Computed values of mean nearest-neighbour distance, formation energy and density of states near the Fermi level for crystals that contain hafnium

For 8 crystals that contain hafnium, the mean nearest-neighbour distance, formation energy and density of states near the Fermi level were obtained from r2SCAN calculations carried out with GPAW 26.7.0, and the results are collected in the following table.

\begin{tabular}{lrrr}
\hline
crystal & mean nearest-neighbour distance (Å) & formation energy (eV/atom) & DOS within 0.2 eV of the Fermi level (states/eV per atom) \\
\hline
Hf5Cd (P-62m) & 3.1096 & 0.0349 & 0.7 \\
HfSi (Cmmm) & 2.7071 & -0.4512 & 0.4 \\
Hf2Ti2CN3 (Cm) & 2.1875 & -1.7100 & 0.4 \\
HfTaNb2C4 (Cmmm) & 2.2412 & -0.8365 & 0.3 \\
Hf2Ta2NbC5 (Imm2) & 2.2470 & -0.9067 & 0.3 \\
HfTi3C2N2 (Pmmm) & 2.1548 & -1.4868 & 0.3 \\
ZrHfCN (Cm) & 2.2927 & -1.5802 & 0.2 \\
HfS (WC type) & 2.6079 & -1.7209 & 0.1 \\
\hline
\end{tabular}

Of all the entries, Hf5Cd shows the highest formation energy (0.0349 eV/atom) and HfS the lowest (-1.7209 eV/atom). A higher formation energy is usually accompanied by a higher density of states near the Fermi level in this table. Not every pair follows the trend. HfTaNb2C4, whose formation energy is higher than that of Hf2Ti2CN3 (-0.8365 eV/atom versus -1.7100 eV/atom), has a density of states near the Fermi level of 0.3 states/eV per atom, which is lower than the 0.4 states/eV per atom found for Hf2Ti2CN3. Although the formation energy of Hf2Ti2CN3 (-1.7100 eV/atom) is close to that of HfS (-1.7209 eV/atom), the two differ markedly in density of states near the Fermi level, with 0.4 states/eV per atom and 0.1 states/eV per atom. A mean formation energy of -1.5923 eV/atom is found for the 3 entries that contain nitrogen, against -0.7761 eV/atom for the rest of the table.